Crystals of space group R3m that contain oxygen compared by formation energy and band gap

This table gives formation energy and band gap for 9 crystals of space group R3m that contain oxygen. None of these values are measured. They come from PBEsol calculations carried out in GPAW.

| crystal | formation energy (eV/atom) | band gap (eV) |
|---|---|---|
| ZrSi3O8 | -2.826 | 4.64 |
| HfSi3O8 | -2.815 | 4.56 |
| TiSi3O8 | -2.791 | 4.28 |
| CaTi2PbO6 | -2.758 | 2.37 |
| ScInO3 | -2.553 | 2.26 |
| MgIr4O8 | -0.694 | 0.00 |
| LaYCO | -1.596 | 0.00 |
| CoPdTeO | -0.174 | 0.00 |
| YAgTeO | -1.420 | 0.00 |

The series TiSi3O8 4.28 eV, ZrSi3O8 4.64 eV, HfSi3O8 4.56 eV replaces one element by the next one down its group each time. The band gap does not follow a steady trend along it. The band gap and the formation energy tend to move in opposite directions here: a larger band gap usually comes with a lower formation energy. Of the crystals in the table, 3 contain silicon. Their mean band gap is 4.49 eV, while the others average 0.77 eV. A word of caution: calculations like these cannot show whether all of these crystals can be made, and a few of them exist only on paper.